# Table of net spin moment per atom and formation energy for crystals that contain copper

Here are 9 crystals that contain copper. For each I give the net spin moment per atom and formation energy as I calculated them at the PBE level with GPAW 26.7.0.

| crystal | structure | net moment per atom (μB) | formation energy (eV/atom) |
|---|---|---|---|
| Co2Cu | P4/mmm | 1.19 | 0.7745 |
| InCo2Cu | P3m1 | 0.83 | 0.3587 |
| NaCoCuS2 | P3m1 | 0.54 | -0.4813 |
| TiCu | P4/mmm | 0.46 | -0.0620 |
| Zn4FeCu | P6/mmm | 0.39 | 0.0530 |
| MnCdCu4Sn2S8 | Amm2 | 0.31 | -0.4178 |
| Al7Co2Ni2Cu4 | P3m1 | 0.23 | -0.1435 |
| CaV4CuO12 | P-1 | 0.06 | -2.1950 |
| MgCu2O3 | Pmmn | 0.05 | -1.1986 |

The spread in net spin moment per atom is set by Co2Cu, at 1.19 μB, and MgCu2O3, at 0.05 μB. As far as I can see, net spin moment per atom and formation energy tend to rise together here.

I'd point out NaCoCuS2 and Zn4FeCu as a counterexample. NaCoCuS2 has a net spin moment per atom of 0.54 μB and Zn4FeCu one of 0.39 μB, while their formation energies are -0.4813 eV/atom and 0.0530 eV/atom, so the formation energy of NaCoCuS2 is lower. Split by whether they contain cobalt, the crystals give mean net spin moments per atom of 0.70 μB (those 4) and 0.25 μB (the rest).